Calculated mean nearest-neighbour distance and formation energy for crystals of space group Amm2

Using MACE 0.3.16 with MACE-MPA-0+D3(BJ), the mean nearest-neighbour distance and formation energy were calculated for 9 crystals of space group Amm2, and the results are collected in the table below.

```json
[
  {"crystal": "Zr3SiO8", "mean nearest-neighbour distance (Å)": 1.929, "formation energy (eV/atom)": -3.21},
  {"crystal": "SrCaLi4Nb4O14", "mean nearest-neighbour distance (Å)": 2.000, "formation energy (eV/atom)": -2.81},
  {"crystal": "Ca2TaBiO6", "mean nearest-neighbour distance (Å)": 2.011, "formation energy (eV/atom)": -2.61},
  {"crystal": "ZrTiPb2O6", "mean nearest-neighbour distance (Å)": 2.054, "formation energy (eV/atom)": -2.56},
  {"crystal": "KScSn2O6", "mean nearest-neighbour distance (Å)": 2.103, "formation energy (eV/atom)": -2.19},
  {"crystal": "ZrTi3S5O3", "mean nearest-neighbour distance (Å)": 2.088, "formation energy (eV/atom)": -1.95},
  {"crystal": "MgPbO2", "mean nearest-neighbour distance (Å)": 2.165, "formation energy (eV/atom)": -1.76},
  {"crystal": "K2PtI3Br", "mean nearest-neighbour distance (Å)": 2.799, "formation energy (eV/atom)": -1.20},
  {"crystal": "Mg2Zn2SeS3", "mean nearest-neighbour distance (Å)": 2.389, "formation energy (eV/atom)": -1.11}
]
```

As a rough trend, the mean nearest-neighbour distance is larger for crystals whose formation energy is higher. ZrTi3S5O3 departs from this tendency: its formation energy is higher than that of KScSn2O6 (-1.95 eV/atom against -2.19 eV/atom), yet its mean nearest-neighbour distance is smaller (2.088 Å against 2.103 Å). A mean formation energy of -2.57 eV/atom is found for the 3 crystals that contain zirconium, while the other crystals have a mean of -1.95 eV/atom. Among these crystals, the formation energy is highest for Mg2Zn2SeS3 (-1.11 eV/atom) and lowest for Zr3SiO8 (-3.21 eV/atom).